The following table gathers the ionisation energy, electron affinity and band gap of 9 films that contain copper. All values come from calculations with r2SCAN, carried out in GPAW 26.7.0. All crystal structures had first been relaxed with PBE, and the calculations were then carried out on those structures.

| crystal | crystal structure | film | ionisation energy (eV) | electron affinity (eV) | band gap (eV) |
|---|---|---|---|---|---|
| ScCuS2(11-20) | P3m1 | 5.6 Å | 5.10 | 3.9 | 1.2 |
| AlCuTe2(110) | I-42d | 10.8 Å | 5.23 | 4.1 | 1.2 |
| CuAgCl2(11-20) | P3m1 | 7.9 Å | 5.57 | 3.9 | 1.6 |
| CuInS2(110) | I-42d | 9.9 Å | 5.22 | 4.4 | 0.8 |
| Cu2SnS3(010) | Cc | 5.8 Å | 5.07 | 4.8 | 0.2 |
| CaCuP(11-20) | P6_3/mmc | 4.0 Å | 3.89 | 2.8 | 1.1 |
| GaCuTe2(110) | I-42d | 6.5 Å | 5.12 | 4.4 | 0.7 |
| CuCl(10-10) | wurtzite | 16.6 Å | 5.30 | 4.1 | 1.2 |
| GaCuSe2(110) | I-42d | 8.0 Å | 5.32 | 4.1 | 1.2 |

The table suggests that the ionisation energy generally follows the band gap: crystals whose band gap is larger mostly have an ionisation energy that is higher too. ScCuS2(11-20) is one case that doesn't fit. Its band gap of 1.2 eV is larger than the 0.8 eV of CuInS2(110). Its ionisation energy of 5.10 eV is lower than the 5.22 eV of CuInS2(110). A further exception appears when we compare CaCuP(11-20) with GaCuTe2(110). Although CaCuP(11-20) has a larger band gap than GaCuTe2(110), 1.1 eV as opposed to 0.7 eV, its ionisation energy is lower, at 3.89 eV compared with 5.12 eV.